I calculated the Fermi velocities for 6 crystals that contain bismuth with WC, using GPAW 26.7.0, and list the results below. I took the structures from an earlier relaxation at the PBEsol level. Unlike the other columns, the mean atomic mass is fixed by the formula.

| crystal | structure | mean Fermi velocity (×10⁵ m/s) | mean atomic mass (u) |
|---|---|---|---|
| VMnBiAs | P3m1 | 2.22 | 97 |
| GaBiN2 | P-4m2 | 3.80 | 77 |
| YBi | rock salt | 7.63 | 149 |
| Hg2BiI | P3m1 | 6.29 | 184 |
| GaInBi2 | P-4m2 | 6.29 | 151 |
| PtBi2 | I4/mmm | 7.66 | 204 |

PtBi2 has the highest Fermi velocity in the table, at 7.66 ×10⁵ m/s, and VMnBiAs the lowest, at 2.22 ×10⁵ m/s. On the whole, the Fermi velocity rises with the mean atomic mass, though not for every pair. The tendency does not hold for Hg2BiI and YBi. Although Hg2BiI has the higher mean atomic mass, 184 u compared with 149 u, its Fermi velocity of 6.29 ×10⁵ m/s is lower than the 7.63 ×10⁵ m/s of YBi.